## Computed distance to the site's neighbours, change in volume per atom and maximum gap near the Fermi level for a set of point defects in crystals that contain indium

We collect here the distance to the site's neighbours, change in volume per atom and maximum gap near the Fermi level of 9 point defects in crystals that contain indium. Each value was computed with PBE using the unnamed code.

```json
[
  {"crystal": "InCuO2", "crystal structure": "R-3m", "defect": "Co-doped, cell of 28 atoms", "mean distance to neighbours (Å)": 2.0934, "change in volume (%)": -2.825, "max. gap near the Fermi level (eV)": 0.291},
  {"crystal": "Al2GaInO6", "crystal structure": "R3", "defect": "12.5% Si", "mean distance to neighbours (Å)": 1.8550, "change in volume (%)": 0.208, "max. gap near the Fermi level (eV)": 2.685},
  {"crystal": "ScAlIn2N4", "crystal structure": "P-42m", "defect": "12.5% Cd", "mean distance to neighbours (Å)": 2.2483, "change in volume (%)": 0.265, "max. gap near the Fermi level (eV)": 1.057},
  {"crystal": "Ga5In2As2P5", "crystal structure": "R3m", "defect": "S-doped, cell of 42 atoms", "mean distance to neighbours (Å)": 2.5049, "change in volume (%)": 0.438, "max. gap near the Fermi level (eV)": 0.218},
  {"crystal": "ScAl2In3N6", "crystal structure": "P31m", "defect": "Sn-doped, cell of 36 atoms", "mean distance to neighbours (Å)": 2.0964, "change in volume (%)": 0.513, "max. gap near the Fermi level (eV)": 1.163},
  {"crystal": "Ga4In3As2P5", "crystal structure": "Cm", "defect": "16.7% Sn", "mean distance to neighbours (Å)": 2.6263, "change in volume (%)": 1.198, "max. gap near the Fermi level (eV)": 0.328},
  {"crystal": "In2SiGeO7", "crystal structure": "Cm", "defect": "Hf-doped, cell of 44 atoms", "mean distance to neighbours (Å)": 2.1087, "change in volume (%)": 1.256, "max. gap near the Fermi level (eV)": 2.246},
  {"crystal": "InCuSe2", "crystal structure": "P-4m2", "defect": "Pb-doped, cell of 32 atoms", "mean distance to neighbours (Å)": 2.8588, "change in volume (%)": 1.553, "max. gap near the Fermi level (eV)": 0.247},
  {"crystal": "ScAlInN3", "crystal structure": "Cc", "defect": "Sn-doped, cell of 36 atoms", "mean distance to neighbours (Å)": 2.0852, "change in volume (%)": 3.092, "max. gap near the Fermi level (eV)": 2.024}
]
```

Crystals with a larger distance to the site's neighbours tend to have a smaller maximum gap near the Fermi level. ScAlIn2N4 with 12.5% Cd runs against this tendency when compared with Co-doped InCuO2. Its distance to the site's neighbours is larger, with 2.2483 Å as opposed to 2.0934 Å. Its maximum gap near the Fermi level, however, is larger, with 1.057 eV as opposed to 0.291 eV. Of the crystals listed, Al2GaInO6 with 12.5% Si has the largest maximum gap near the Fermi level, at 2.685 eV. The smallest maximum gap near the Fermi level belongs to S-doped Ga5In2As2P5, at 0.218 eV. Crystals that contain aluminium number 4 in this table. Their mean maximum gap near the Fermi level is 1.732 eV, compared with 0.666 eV for the others.